Crystals of the CsCl type: shear modulus and elastic constant C12

Here 19 crystals of the CsCl type appear with their shear modulus and elastic constant C12, each computed with PET-OMAD-S using UPET.

```
crystal  shear modulus (GPa)  C12 (GPa)
AlIr                     114     165.77
BePd                      67     142.21
RuGe                      85     136.78
AlRh                      99     135.77
YIr                       28     128.76
AlCo                     114     126.54
BeCu                      68     119.20
TiNb                       2     115.45
TiRu                     103     110.91
YRh                       31      94.35
ScAu                      39      91.42
ScAg                      32      74.56
ScAl                      44      65.12
LuZn                      37      57.89
CaCd                      20      29.07
SrTl                      11      24.80
SrCa                       9      12.27
CsAu                       8      11.18
RbCl                      11       7.98
```

Crystals with a higher shear modulus mostly have a higher elastic constant C12 as well. Compare LuZn with TiNb: LuZn has the higher shear modulus (37 GPa versus 2 GPa) but the lower elastic constant C12 (57.89 GPa versus 115.45 GPa). The shear modulus does not change in one direction along AlCo 114 GPa, AlRh 99 GPa, AlIr 114 GPa, even though only one element descends its group.